Table of work function, density of states near the Fermi level and surface energy for films with (100) faces

Below are 6 films with (100) faces with their work function, density of states near the Fermi level and surface energy. Every value comes from an r2SCAN calculation in VASP.

```
crystal	crystal structure	film	work function (eV)	DOS within 0.2 eV of the Fermi level (states/eV per atom)	surface energy (J/m²)
SrAl4(100)	I4/mmm	8.8 Å	3.747	0.4	0.872
GaNiIrBi(100)	Pmn2_1	5.9 Å	4.547	0.6	1.122
CoIrSiGe(100)	P2_1	9.2 Å	4.629	0.7	1.639
V8N(100)	P4_2/mnm	4.3 Å	4.622	1.5	2.967
PtRu3(100)	Imm2	5.4 Å	4.780	1.4	3.003
WMo8(100)	I4/mmm	9.4 Å	3.764	0.9	3.434
```

As a rule, though not without exceptions, a higher surface energy goes with a higher density of states near the Fermi level in this table. The tendency does not hold for WMo8(100) and V8N(100). The surface energy of WMo8(100) is higher (3.434 J/m² against 2.967 J/m²), but its density of states near the Fermi level is lower (0.9 states/eV per atom against 1.5 states/eV per atom). The density of states near the Fermi level ranges from 0.4 states/eV per atom for SrAl4(100) to 1.5 states/eV per atom for V8N(100).